## Calculated density, formation energy and volume per atom of crystals of space group F-43m

The following values of the density, formation energy and volume per atom refer to 7 crystals of space group F-43m and were obtained from PBEsol calculations performed with Quantum ESPRESSO 7.5. The column giving the mean atomic mass follows from the formula and therefore carries no computational uncertainty.

```
crystal      mean atomic mass (u)  density (g/cm³)  formation energy (eV/atom)  volume per atom (Å³)
CsRbInAgCl6                  65.4              3.9                      -1.434                  27.7
AlNiCu2                      53.2              7.7                      -0.273                  11.5
LaScIr4                     158.8             15.0                      -0.635                  17.6
MgSc4CdS8                    40.9              3.2                      -1.724                  21.4
TaNbCo4                      84.9             11.6                      -0.201                  12.2
MgAgPdSn                     89.3              8.5                      -0.426                  17.4
TaMnAlCo                     80.5             10.5                      -0.401                  12.7
```

For most pairs of crystals in the table, the one with the larger volume per atom has the lower formation energy. An exception is CsRbInAgCl6 compared with MgSc4CdS8: its volume per atom is larger, 27.7 Å³ against 21.4 Å³, yet its formation energy, -1.434 eV/atom, is higher than the -1.724 eV/atom of MgSc4CdS8. With 27.7 Å³, CsRbInAgCl6 shows the largest volume per atom of the set, while AlNiCu2, with 11.5 Å³, shows the smallest.